### Crystals of four elements: band gaps

For 12 crystals of four elements I computed the band gaps using HSE06 as implemented in VASP 6.6.1. The values are collected below. The crystal structures were relaxed beforehand with PBEsol, not with the method used here. The mean atomic mass is determined by the formula and is not a computed result.

| crystal | structure | mean atomic mass (u) | band gap (eV) |
|---|---|---|---|
| Li8SiGeO8 | Amm2 | 15.8 | 6.533 |
| ScAlCO | P6_3mc | 25.0 | 2.249 |
| Sc2TiN2O2 | P-6m2 | 28.3 | 1.321 |
| Na2La2Ti3O10 | I4/mmm | 36.9 | 3.628 |
| LaYAl2O6 | P4/mmm | 37.8 | 4.623 |
| SrTi2PbO6 | I4mm | 48.7 | 3.212 |
| Al8Sb4AsP3 | R3m | 54.4 | 1.081 |
| RbYCdN2 | Ima2 | 63.0 | 1.096 |
| Zn4SnSe2S3 | R3m | 63.4 | 0.649 |
| Cr12CdHgGe2 | Fm-3 | 67.6 | 0.000 |
| InAgTeSe | P1 | 107.3 | 0.000 |
| CdHgTeSe | P3m1 | 129.9 | 0.161 |

As a rule, a higher mean atomic mass goes with a smaller band gap in this table. Compare LaYAl2O6 with ScAlCO: the first has the higher mean atomic mass (37.8 u against 25.0 u) and still the larger band gap (4.623 eV against 2.249 eV).

A further exception appears when I compare SrTi2PbO6 with Sc2TiN2O2. SrTi2PbO6 has the higher mean atomic mass of the two, 48.7 u against 28.3 u, yet the band gap of SrTi2PbO6 is larger, with 3.212 eV against 1.321 eV for Sc2TiN2O2. For the 6 entries that contain oxygen, the mean band gap comes to 3.594 eV, compared with 0.498 eV for all others.